## Band gap, formation energy and volume per atom of crystals that contain sulfur

Below are the band gap, formation energy and volume per atom for 10 crystals that contain sulfur, calculated with r2SCAN+SOC as implemented in the unnamed plane-wave code. Whether all of these crystals can actually be made is not something these calculations can answer, and some have so far existed only on paper.

\begin{tabular}{lrrrr}
\hline
crystal & structure & band gap (eV) & formation energy (eV/atom) & volume per atom (Å³) \\
\hline
LiGaS2 & I-42d & 3.62 & -1.214 & 20.0 \\
Zn4SeS3 & P3m1 & 2.10 & -0.947 & 20.4 \\
AlWSe2S2 & Cmmm & 0.00 & -0.552 & 20.7 \\
TaInS2 & P-6m2 & 0.00 & -1.022 & 20.9 \\
TaSbS2 & P-6m2 & 0.00 & -0.849 & 20.9 \\
ZnAg2SiSe2S2 & C2 & 1.23 & -0.515 & 22.3 \\
Lu3Sb2S & P-3m1 & 0.00 & -1.467 & 24.9 \\
Sn4TeSeS6 & R3m & 0.44 & -0.432 & 25.5 \\
Sn2TeS3 & R-3m & 0.24 & -0.390 & 26.3 \\
CdHgTeS & P3m1 & 0.00 & -0.384 & 30.3 \\
\hline
\end{tabular}

On the whole, a higher formation energy goes along with a larger volume per atom in this set. The trend breaks for AlWSe2S2 relative to Lu3Sb2S, where a higher formation energy (-0.552 eV/atom rather than -1.467 eV/atom) comes with a volume per atom that is smaller, namely 20.7 Å³ rather than 24.9 Å³. The formation energy spans from -1.467 eV/atom for Lu3Sb2S up to -0.384 eV/atom for CdHgTeS.